## The net spin moment per atom and band gap of films that contain oxygen

For a first look at films that contain oxygen, the table shows the net spin moment per atom and band gap of 6 of them, as calculated with HISS in the unnamed plane-wave code. Before these calculations, the crystal structures had been relaxed with a different method, HSE06.

```json
[
  {"crystal": "MoO2(110)", "crystal structure": "fluorite", "film": "8.7 Å", "net moment per atom (μB)": 0.667, "band gap (eV)": 2.897},
  {"crystal": "La2MgMnO6(11-20)", "crystal structure": "R-3", "film": "11.0 Å", "net moment per atom (μB)": 0.300, "band gap (eV)": 3.844},
  {"crystal": "NiMoO4(110)", "crystal structure": "Cmcm", "film": "4.7 Å", "net moment per atom (μB)": 0.333, "band gap (eV)": 3.972},
  {"crystal": "BaY2NiO5(100)", "crystal structure": "Immm", "film": "3.7 Å", "net moment per atom (μB)": 0.222, "band gap (eV)": 4.130},
  {"crystal": "CoAs2O6(11-20)", "crystal structure": "P-31m", "film": "7.2 Å", "net moment per atom (μB)": 0.333, "band gap (eV)": 4.571},
  {"crystal": "Ba2CuP2O8(001)", "crystal structure": "C2/m", "film": "19.8 Å", "net moment per atom (μB)": 0.077, "band gap (eV)": 4.677}
]
```

There is a tendency here: a larger band gap usually goes along with a smaller net spin moment per atom. CoAs2O6(11-20) and La2MgMnO6(11-20) go against this. With 4.571 eV, CoAs2O6(11-20) has the larger band gap (for La2MgMnO6(11-20) it is 3.844 eV), but the net spin moment per atom of CoAs2O6(11-20), 0.333 μB, is larger than that of La2MgMnO6(11-20), 0.300 μB. The net spin moment per atom runs from 0.077 μB for Ba2CuP2O8(001) up to 0.667 μB for MoO2(110).